### Computed mean nearest-neighbour distance and formation energy in a set of crystals of space group P4mm

For 10 crystals of space group P4mm, the mean nearest-neighbour distance and formation energy were calculated with MACE-MPA-0, using MACE 0.3.16. The results are given in the following table. The mean atomic mass in the table is not a result of the calculations. It follows directly from the chemical formula.

| crystal | mean nearest-neighbour distance (Å) | mean atomic mass (u) | formation energy (eV/atom) |
|---|---|---|---|
| KTi2PC | 2.298 | 36 | -0.4349 |
| SrTiO3 | 2.075 | 37 | -3.2971 |
| CaZrTiPbO6 | 2.063 | 48 | -2.9025 |
| CoPtRu2Si8 | 2.401 | 57 | -0.3840 |
| Zr2Ge2SO | 2.531 | 63 | -1.2550 |
| Ti2Mo2SiGe | 2.594 | 65 | -0.5155 |
| MnFeCoPd | 2.514 | 69 | 0.0284 |
| WMoSi3Ge | 2.601 | 73 | -0.3277 |
| InAg9SnSb | 3.005 | 111 | -0.0121 |
| Ta3W3N4 | 2.176 | 115 | -0.6573 |

The formation energy ranges from -3.2971 eV/atom for SrTiO3 to 0.0284 eV/atom for MnFeCoPd. As a tendency, the crystals whose formation energy is higher also show a larger mean nearest-neighbour distance. An exception is found in KTi2PC and Zr2Ge2SO: the formation energy of KTi2PC is higher (-0.4349 eV/atom against -1.2550 eV/atom), but its mean nearest-neighbour distance of 2.298 Å is smaller than the 2.531 Å of Zr2Ge2SO. A mean formation energy of -2.4849 eV/atom is found for the 3 crystals that contain oxygen, and one of -0.3290 eV/atom for the others.